Calculated band gap and surface energy for films with (11-20) faces that contain oxygen

The following table gives the band gap and surface energy for 10 films with (11-20) faces that contain oxygen. The values are results of PBE calculations run in VASP 6.6.1.

| crystal | crystal structure | film | band gap (eV) | surface energy (J/m²) |
|---|---|---|---|---|
| MgBeO2(11-20) | P3m1 | 6.1 Å | 3.490 | 0.55 |
| AlInCu2O4(11-20) | P-3m1 | 7.8 Å | 0.300 | 0.67 |
| La2SO2(11-20) | P-3m1 | 10.2 Å | 2.445 | 0.85 |
| GaCuO2(11-20) | P6_3/mmc | 7.6 Å | 0.593 | 0.90 |
| ScZnInO4(11-20) | R3m | 6.9 Å | 1.722 | 0.97 |
| Y2O3(11-20) | P-3m1 | 3.7 Å | 2.770 | 1.14 |
| MgO(11-20) | P6_3/mmc | 8.8 Å | 2.995 | 1.16 |
| AlAuO2(11-20) | P6_3/mmc | 4.4 Å | 0.894 | 1.23 |
| AlCuO2(11-20) | P6_3/mmc | 7.2 Å | 1.476 | 1.27 |
| AlGaO3(11-20) | R3c | 9.9 Å | 2.132 | 1.56 |

The band gap and the surface energy do not appear to be related in any systematic way for these crystals. Averaged over the 3 crystals that contain copper, the band gap is 0.790 eV. The average for the other crystals is 2.350 eV.